### Computed density of states near the Fermi level and maximum atomic spin moment for films that contain cobalt

Using VASP, the density of states near the Fermi level and maximum atomic spin moment were calculated at the PBEsol+SOC level for 16 films that contain cobalt, and the values are summarised in the following table. The structures were not relaxed in this step but had already been optimised with PBEsol.

| crystal | crystal structure | film | DOS within 0.2 eV of the Fermi level (states/eV per atom) | max. spin moment of an atom (μB) |
|---|---|---|---|---|
| CoNiPt(0001) | – | 12 Å, Pt at the surface | 1.14 | 1.767 |
| TiNbCo(001) | – | 10 Å, Nb at the surface | 1.34 | 0.820 |
| MnAlCo2(110) | Heusler | 6.0 Å | 1.01 | 3.083 |
| ZrTiCo(001) | – | 10 Å, Zr at the surface | 1.13 | 0.821 |
| Mn2GaCo(110) | F-43m | 4.0 Å | 0.66 | 3.716 |
| Ti2Co(100) | I4/mmm | 11.8 Å | 1.17 | 0.543 |
| Al2GaCo3(110) | P4/mmm | 4.0 Å | 1.47 | 0.715 |
| CoNi(11-20) | WC type | 3.7 Å | 1.78 | 1.925 |
| Co4Ni(100) | C2/m | 10.6 Å | 1.14 | 1.811 |
| TiCoGe(10-10) | P-62m | 5.3 Å | 1.12 | 0.714 |
| Co3Ir2(0001) | – | 10 Å, Ir at the surface | 1.09 | 1.641 |
| FeCoNi(0001) | – | 12 Å, Fe at the surface | 1.46 | 2.345 |
| CoNi2(0001) | P-3m1 | 12.0 Å | 1.30 | 1.713 |
| Al13Co6Ni3Ag2Ir6(110) | – | 8 Å, Ag at the surface | 0.57 | 1.109 |
| Co3Rh(311) | Cu3Au type | 4.3 Å | 1.27 | 1.908 |
| TiVCo(001) | – | 10 Å, V at the surface | 1.47 | 1.554 |

The highest density of states near the Fermi level in the table is that of CoNi(11-20) (1.78 states/eV per atom), and the lowest is that of Al13Co6Ni3Ag2Ir6(110) (0.57 states/eV per atom). We find no evident correlation between the maximum atomic spin moment and the density of states near the Fermi level across these crystals. CoNi(11-20) and Co3Rh(311) are almost indistinguishable in maximum atomic spin moment (1.925 μB against 1.908 μB), yet their density of states near the Fermi level differs substantially, being 1.78 states/eV per atom for CoNi(11-20) and 1.27 states/eV per atom for Co3Rh(311).